Computed Debye temperature, longitudinal speed of sound, density of states near the Fermi level and minimum optical phonon frequency for crystals that contain rhenium

We calculated the Debye temperature, longitudinal speed of sound, density of states near the Fermi level and minimum optical phonon frequency of 12 crystals that contain rhenium with PBEsol in the unnamed plane-wave code and list the results below.

| crystal | elastic Debye temperature (K) | longitudinal speed of sound (km/s) | DOS within 0.2 eV of the Fermi level (states/eV per atom) | min. optical phonon at Γ (cm⁻¹) |
|---|---|---|---|---|
| Re2W3 (R-3m) | 376.3 | 5.27 | 0.703 | 113.1 |
| NbRe2 (CdI2 type) | 377.0 | 5.42 | 0.808 | 106.9 |
| AlRe2B2 (Cmmm) | 482.1 | 5.99 | 0.307 | 90.9 |
| TaReMoP3 (P-6) | 486.8 | 6.30 | 0.351 | 132.8 |
| Nb2VRe (P2/m) | 366.4 | 5.54 | 0.748 | 156.9 |
| Pt3Re (I4/mmm) | 363.5 | 4.97 | 0.653 | 119.8 |
| ReW3 (P4_2/mmc) | 355.1 | 5.13 | 0.732 | 87.4 |
| TiTaRe2 (P4mm) | 352.7 | 5.03 | 0.494 | 114.4 |
| TaRe2 (CdI2 type) | 357.9 | 5.10 | 0.761 | 128.3 |
| ReW3 (P2/m) | 372.3 | 5.23 | 0.713 | 110.3 |
| Re2SiGe (P2_1) | 359.0 | 5.18 | 0.685 | 110.6 |
| ReGe2 (I4/mmm) | 376.1 | 5.04 | 0.516 | 154.3 |

No crystal in the table exceeds TaReMoP3 in Debye temperature, at 486.8 K, and none falls below TiTaRe2, at 352.7 K. Ordered by Debye temperature, the crystals fall roughly into the same order of longitudinal speed of sound. One departure from this trend concerns Pt3Re and ReW3 (P4_2/mmc). Although the Debye temperature of Pt3Re is higher (363.5 K versus 355.1 K), its longitudinal speed of sound is lower (4.97 km/s versus 5.13 km/s). ReGe2 and Re2SiGe also break the trend: the Debye temperature of ReGe2 is higher, at 376.1 K compared with 359.0 K, yet its longitudinal speed of sound is lower, at 5.04 km/s compared with 5.18 km/s.